## A computational survey of maximum atomic spin moment, gap between filled and empty levels, substitution energy and change in volume per atom in point defects in crystals that contain cadmium

I calculated the maximum atomic spin moment, gap between filled and empty levels, substitution energy and change in volume per atom of 10 point defects in crystals that contain cadmium with HSE06 in the unnamed plane-wave code and list the results in the table below.

```
crystal     crystal structure                      defect  max. spin moment of an atom (μB)  gap between filled and empty levels (eV)  substitution energy (eV)  change in volume (%)
CdSiP2                  I-42d  Bi-doped, cell of 40 atoms                               0.2                                       0.1                       2.6                   1.3
ZnCdSi2P4                 I-4  Au-doped, cell of 40 atoms                               0.2                                       0.3                       1.1                  -0.8
Mg2CdSeS2              Cmc2_1  Sb-doped, cell of 36 atoms                               0.3                                       1.2                       4.5                   1.8
Zn4CdTe4Se               Imm2  Sb-doped, cell of 50 atoms                               0.3                                       1.0                       2.9                   0.9
CdSnO3                   Pnma  Ga-doped, cell of 40 atoms                               0.2                                       0.4                       2.3                  -1.1
Cd2SnO4                  Pbam  Al-doped, cell of 28 atoms                               0.3                                       0.3                      -0.6                  -2.6
CdCu2SiS4              Pmn2_1  Sb-doped, cell of 32 atoms                               0.2                                       0.6                       2.9                   3.3
Cd5S4O                  I-4m2   P-doped, cell of 30 atoms                               0.4                                       0.9                       2.7                   0.3
CdAg2SiS4              Pmn2_1  Sb-doped, cell of 32 atoms                               0.2                                       0.6                       2.8                   3.0
CdGeP2                  I-42d  Fe-doped, cell of 32 atoms                               3.5                                       1.5                       0.0                  -1.3
```

In terms of substitution energy, Sb-doped Mg2CdSeS2 (4.5 eV) and Al-doped Cd2SnO4 (-0.6 eV) mark the two ends of the set. Crystals with a higher substitution energy tend to have a larger change in volume per atom as well.

An exception: Sb-doped Mg2CdSeS2 has a higher substitution energy than Sb-doped CdCu2SiS4 (4.5 eV against 2.9 eV), yet its change in volume per atom of 1.8 % is smaller than the 3.3 % of Sb-doped CdCu2SiS4. Among the crystals, 4 contain sulfur. Their mean substitution energy is 3.2 eV, compared with 1.4 eV for the others.